For 12 crystals of space group C2/m, the table gives the volume per atom and density. These are calculated values, obtained with Tersoff in LAMMPS 22 Jul 2025. The mean atomic mass is not a calculated result. It follows directly from the chemical formula.

| crystal | volume per atom (Å³) | mean atomic mass (u) | density (g/cm³) |
|---|---|---|---|
| Si | 21.07 | 28.1 | 2.21 |
| Si7C | 17.09 | 26.1 | 2.53 |
| Si7Ge | 20.33 | 33.7 | 2.75 |
| Si2C | 12.78 | 22.7 | 2.95 |
| Si4Ge | 20.52 | 37.0 | 2.99 |
| Si3Ge | 20.64 | 39.2 | 3.16 |
| Si3Ge2 | 21.02 | 45.9 | 3.63 |
| SiGe | 21.27 | 50.4 | 3.93 |
| SiGe3 | 21.93 | 61.5 | 4.66 |
| SiGe4 | 22.07 | 63.7 | 4.79 |
| SiGe7 | 22.28 | 67.1 | 5.00 |
| Ge | 23.96 | 72.6 | 5.03 |

Crystals with a larger volume per atom tend to have a higher mean atomic mass as well, though the trend has exceptions. There are exceptions, Si among them. Its volume per atom (21.07 Å³) is larger than that of Si4Ge (20.52 Å³), while its mean atomic mass (28.1 u) is lower than that of Si4Ge (37.0 u).